Below are 9 crystals that contain tantalum with their transverse speed of sound, formation energy and mean nearest-neighbour distance. I computed every value in UPET at the PET-OMat-S level.

| crystal | structure | transverse speed of sound (km/s) | formation energy (eV/atom) | mean nearest-neighbour distance (Å) |
|---|---|---|---|---|
| TiTa4NbC4 | C2/m | 3.349 | -0.6976 | 2.17 |
| Ta2MoCN2 | P-6m2 | 3.833 | -0.6769 | 2.21 |
| TaNbP4 | Cm | 3.611 | -0.6274 | 2.47 |
| TaGa3 | I4/mmm | 2.701 | -0.1649 | 2.70 |
| TaAl6Cu2Mo2 | Cm | 2.982 | -0.1453 | 2.63 |
| TaSi5C6 | P3m1 | 5.173 | -0.1353 | 1.92 |
| TaNbGe2BiSb | Imm2 | 2.576 | -0.1318 | 2.80 |
| TaW2Mo | C2/c | 2.501 | -0.0786 | 2.77 |
| Ta3Nb4W2Mo | Amm2 | 1.882 | -0.0418 | 2.78 |

- Crystals with a higher transverse speed of sound mostly have a lower formation energy.
- TaSi5C6 has a higher transverse speed of sound than TiTa4NbC4 (5.173 km/s against 3.349 km/s), yet its formation energy is higher (-0.1353 eV/atom against -0.6976 eV/atom).
- The formation energy is highest for Ta3Nb4W2Mo, at -0.0418 eV/atom, and lowest for TiTa4NbC4, at -0.6976 eV/atom.